All values below are calculated results, not measurements: density of states near the Fermi level and substitution energy of 13 gallium-doped crystals, obtained with PBEsol using Quantum ESPRESSO.

```json
[
  {"crystal": "SiSn", "crystal structure": "P3m1", "defect": "Ga-doped, cell of 24 atoms", "DOS within 0.4 eV of the Fermi level (states/eV per atom)": 0.16, "substitution energy (eV)": -0.129},
  {"crystal": "SrAl2Si2", "crystal structure": "P-3m1", "defect": "Ga-doped, cell of 30 atoms", "DOS within 0.4 eV of the Fermi level (states/eV per atom)": 0.16, "substitution energy (eV)": 0.171},
  {"crystal": "Hf4Al3", "crystal structure": "P6/mmm", "defect": "Ga-doped, cell of 28 atoms", "DOS within 0.4 eV of the Fermi level (states/eV per atom)": 0.48, "substitution energy (eV)": -0.232},
  {"crystal": "Cr2AlC", "crystal structure": "P6_3/mmc", "defect": "Ga-doped, cell of 32 atoms", "DOS within 0.4 eV of the Fermi level (states/eV per atom)": 0.84, "substitution energy (eV)": 0.092},
  {"crystal": "Al2In4PN5", "crystal structure": "Cm", "defect": "Ga-doped, cell of 24 atoms", "DOS within 0.4 eV of the Fermi level (states/eV per atom)": 0.06, "substitution energy (eV)": 1.361},
  {"crystal": "Co9S8", "crystal structure": "Fm-3m", "defect": "Ga-doped, cell of 34 atoms", "DOS within 0.4 eV of the Fermi level (states/eV per atom)": 0.53, "substitution energy (eV)": 2.002},
  {"crystal": "BeGeAs2", "crystal structure": "R3m", "defect": "Ga-doped, cell of 28 atoms", "DOS within 0.4 eV of the Fermi level (states/eV per atom)": 0.13, "substitution energy (eV)": -0.277},
  {"crystal": "Be2Si2As3P", "crystal structure": "Pm", "defect": "Ga-doped, cell of 32 atoms", "DOS within 0.4 eV of the Fermi level (states/eV per atom)": 0.12, "substitution energy (eV)": -0.359},
  {"crystal": "CoNiSi4", "crystal structure": "R-3m", "defect": "Ga-doped, cell of 24 atoms", "DOS within 0.4 eV of the Fermi level (states/eV per atom)": 0.22, "substitution energy (eV)": 0.371},
  {"crystal": "YSi2", "crystal structure": "P6/mmm", "defect": "Ga-doped, cell of 24 atoms", "DOS within 0.4 eV of the Fermi level (states/eV per atom)": 0.51, "substitution energy (eV)": -0.231},
  {"crystal": "CoSi2", "crystal structure": "I4/mmm", "defect": "Ga-doped, +1% biaxial strain in the (001) plane, cell of 24 atoms", "DOS within 0.4 eV of the Fermi level (states/eV per atom)": 0.40, "substitution energy (eV)": 0.801},
  {"crystal": "Al10WMo", "crystal structure": "P312", "defect": "Ga-doped, cell of 36 atoms", "DOS within 0.4 eV of the Fermi level (states/eV per atom)": 0.19, "substitution energy (eV)": 0.349},
  {"crystal": "NaAlSi", "crystal structure": "P4/nmm", "defect": "Ga-doped, +0.75% biaxial strain in the (001) plane, cell of 24 atoms", "DOS within 0.4 eV of the Fermi level (states/eV per atom)": 0.17, "substitution energy (eV)": 0.207}
]
```

Density of states near the Fermi level ranges from 0.06 states/eV per atom for Ga-doped Al2In4PN5 to 0.84 states/eV per atom for Ga-doped Cr2AlC. In this set, substitution energy does not follow density of states near the Fermi level in any clear way. For the defects: neutral charge state, with the pure elements as the reservoir for exchanged atoms.